Calculations with PET-OMat-S, run in UPET, provide the volume per atom and maximum zone-centre phonon frequency without LO shift of the 9 crystals that contain silicon below.

<table>
<tr><th>crystal</th><th>structure</th><th>volume per atom (Å³)</th><th>max. phonon at Γ, no LO shift (cm⁻¹)</th></tr>
<tr><td>PdSi</td><td>Pnma</td><td>15.05</td><td>359</td></tr>
<tr><td>Pd3IrSi4</td><td>Pm</td><td>14.92</td><td>393</td></tr>
<tr><td>ZrTiSiGe</td><td>Pmm2</td><td>17.31</td><td>355</td></tr>
<tr><td>TaSiC2</td><td>P-4m2</td><td>12.40</td><td>711</td></tr>
<tr><td>ZrTi2WSi4</td><td>Pmmm</td><td>15.55</td><td>383</td></tr>
<tr><td>VNi3Si3Ge</td><td>Pm</td><td>12.96</td><td>424</td></tr>
<tr><td>Co4SiGe7</td><td>C2</td><td>14.38</td><td>290</td></tr>
<tr><td>TaSi5C6</td><td>P3m1</td><td>11.12</td><td>869</td></tr>
<tr><td>CoPt2Si6</td><td>Immm</td><td>15.06</td><td>396</td></tr>
</table>

Of all entries, ZrTiSiGe has the largest volume per atom (17.31 Å³) and TaSi5C6 the smallest volume per atom (11.12 Å³). The volume per atom and the maximum zone-centre phonon frequency without LO shift mostly run in opposite directions: a larger volume per atom usually comes with a lower maximum zone-centre phonon frequency without LO shift. ZrTi2WSi4 runs against this trend. Its volume per atom is larger than that of Co4SiGe7 (15.55 Å³ against 14.38 Å³), yet its maximum zone-centre phonon frequency without LO shift is higher (383 cm⁻¹ against 290 cm⁻¹). Calculations of this kind do not show whether all of these crystals can be made. Some of them exist only on paper.